Below are 8 films that contain cadmium. Their minimum direct gap, electron affinity and ionisation energy come from optB86b-vdW calculations run in VASP 6.6.1. The crystal structures were relaxed beforehand with PBEsol, a different method from the one used for these values.

<table>
<tr><th>crystal</th><th>crystal structure</th><th>film</th><th>minimum direct gap (eV)</th><th>electron affinity (eV)</th><th>ionisation energy (eV)</th></tr>
<tr><td>MgCd2S3(11-20)</td><td>P3m1</td><td>8.2 Å</td><td>2.113</td><td>4.18</td><td>6.29</td></tr>
<tr><td>CdPbSeS(11-20)</td><td>R3m</td><td>6.1 Å</td><td>2.101</td><td>3.28</td><td>5.31</td></tr>
<tr><td>ZnCd4Se2S3(100)</td><td>Imm2</td><td>4.1 Å</td><td>2.076</td><td>3.94</td><td>6.02</td></tr>
<tr><td>Cd2SeS(11-20)</td><td>P3m1</td><td>8.4 Å</td><td>1.705</td><td>4.38</td><td>6.08</td></tr>
<tr><td>ZnCdSeS(11-20)</td><td>R3m</td><td>12.0 Å</td><td>1.432</td><td>4.34</td><td>5.77</td></tr>
<tr><td>CdPbTe2(11-20)</td><td>R-3m</td><td>4.4 Å</td><td>1.384</td><td>4.00</td><td>5.00</td></tr>
<tr><td>HgCdTe2(11-20)</td><td>P3m1</td><td>9.2 Å</td><td>1.130</td><td>4.18</td><td>5.31</td></tr>
<tr><td>CaCd2Sb2(10-11)</td><td>P-3m1</td><td>14.2 Å</td><td>0.586</td><td>4.06</td><td>4.49</td></tr>
</table>

The minimum direct gap and the ionisation energy tend to go together. A larger minimum direct gap usually comes with a higher ionisation energy. One case against the tendency: CdPbSeS(11-20) has a minimum direct gap of 2.101 eV and Cd2SeS(11-20) one of 1.705 eV, but the ionisation energy of CdPbSeS(11-20) (5.31 eV) is lower than that of Cd2SeS(11-20) (6.08 eV). The minimum direct gap ranges from 0.586 eV for CaCd2Sb2(10-11) up to 2.113 eV for MgCd2S3(11-20).